The following table contains calculated density, volume per atom and formation energy for 6 crystals of space group I4/mmm that contain sulfur. All calculations used LDA and were run in CP2K.

```
crystal	density (g/cm³)	volume per atom (Å³)	formation energy (eV/atom)
Cd4PbS5	6.62	20.50	-0.5785
Pb3SeS2	8.35	25.34	-0.5737
Sn3SeS2	5.76	23.99	-0.4390
Ge4PbS5	5.47	19.99	-0.3575
Ge3SeS2	5.15	19.39	-0.2895
Sn3Te2S	6.33	28.15	-0.2667
```

On the whole, the volume per atom tends to be larger where the density is higher. Cd4PbS5 and Sn3SeS2 provide a counterexample. The density of Cd4PbS5 is higher (6.62 g/cm³ against 5.76 g/cm³), but the volume per atom of Cd4PbS5 is smaller (20.50 Å³ against 23.99 Å³).

The relation used throughout is that density equals mean atomic mass divided by volume per atom. The factor 1.6605 converts from u per Å³ to g/cm³. The values of volume per atom span the interval between 19.39 Å³, for Ge3SeS2, and 28.15 Å³, for Sn3Te2S. The values Ge3SeS2 19.39 Å³, Sn3SeS2 23.99 Å³, Pb3SeS2 25.34 Å³ show a monotonic increase in the volume per atom as the varying element descends its group.